The table lists work function and surface energy for 13 films with (100) faces, calculated at the PBEsol level with VASP 6.6.1.

```json
[
  {"crystal": "AlIn4As3P2(100)", "crystal structure": "C2", "film": "4.7 Å", "work function (eV)": 4.28, "surface energy (J/m²)": 0.9},
  {"crystal": "Ga3Co(100)", "crystal structure": "P4_2/mnm", "film": "12.4 Å", "work function (eV)": 4.53, "surface energy (J/m²)": 1.8},
  {"crystal": "ZnAl4Ni(100)", "crystal structure": "I422", "film": "12.1 Å", "work function (eV)": 4.29, "surface energy (J/m²)": 1.3},
  {"crystal": "Si3Ge2C(100)", "crystal structure": "I-4m2", "film": "9.1 Å", "work function (eV)": 4.75, "surface energy (J/m²)": 1.0},
  {"crystal": "V2Ga5(100)", "crystal structure": "P4/mbm", "film": "8.9 Å", "work function (eV)": 4.39, "surface energy (J/m²)": 1.8},
  {"crystal": "ZrWTe8(100)", "crystal structure": "P422", "film": "19.4 Å", "work function (eV)": 4.86, "surface energy (J/m²)": 0.2},
  {"crystal": "Fe2Co4Ni(100)", "crystal structure": "C2/m", "film": "9.9 Å", "work function (eV)": 4.58, "surface energy (J/m²)": 2.9},
  {"crystal": "AlGa(100)", "crystal structure": "C2/m", "film": "18.9 Å", "work function (eV)": 4.16, "surface energy (J/m²)": 0.7},
  {"crystal": "LaTe2(100)", "crystal structure": "Pma2", "film": "11.3 Å", "work function (eV)": 4.91, "surface energy (J/m²)": 0.7},
  {"crystal": "TaWO4(100)", "crystal structure": "Cmmm", "film": "7.0 Å", "work function (eV)": 5.02, "surface energy (J/m²)": 1.5},
  {"crystal": "TiNbO4(100)", "crystal structure": "Cmmm", "film": "9.9 Å", "work function (eV)": 4.80, "surface energy (J/m²)": 1.0},
  {"crystal": "MoO2(100)", "crystal structure": "P4_2/mnm", "film": "9.2 Å", "work function (eV)": 4.66, "surface energy (J/m²)": 1.4},
  {"crystal": "MnFe5(100)", "crystal structure": "P2/m", "film": "4.8 Å", "work function (eV)": 4.23, "surface energy (J/m²)": 3.0}
]
```

The work function appears unrelated to the surface energy within this set. MnFe5(100) has the highest surface energy (3.0 J/m²), ZrWTe8(100) the lowest (0.2 J/m²).